# How films that contain germanium compare in band gap and electron affinity

The table below lists the band gap and electron affinity of 6 films that contain germanium, all calculated with PBE in PySCF 2.15.1. Before these calculations, the crystal structures were relaxed with PBEsol.

```
crystal         crystal structure    film  band gap (eV)  electron affinity (eV)
GeSnTeSe(110)                P4mm   5.9 Å            0.9                   3.357
SnGeSiC(11-20)               P3m1   3.7 Å            0.7                   4.137
GeSnPCl(11-20)                R3m   3.9 Å            0.7                   3.718
GeTe(11-20)                   R3m  10.4 Å            0.5                   4.131
TaGe2Sb(11-20)                R3m   3.7 Å            0.5                   4.286
Ge2SnTe3(010)                  Cm   6.4 Å            0.5                   4.215
```

GeSnTeSe(110) has the smallest electron affinity in the set, 3.357 eV, while that of TaGe2Sb(11-20) is the largest, at 4.286 eV. Where the electron affinity is larger, the band gap is usually smaller. One pair that goes against it is SnGeSiC(11-20) and GeTe(11-20). Although SnGeSiC(11-20) has the larger electron affinity, 4.137 eV compared with 4.131 eV, its band gap of 0.7 eV is larger than the 0.5 eV of GeTe(11-20). Similar electron affinities, 4.137 eV for SnGeSiC(11-20) and 4.131 eV for GeTe(11-20), go here with clearly different band gaps, 0.7 eV and 0.5 eV.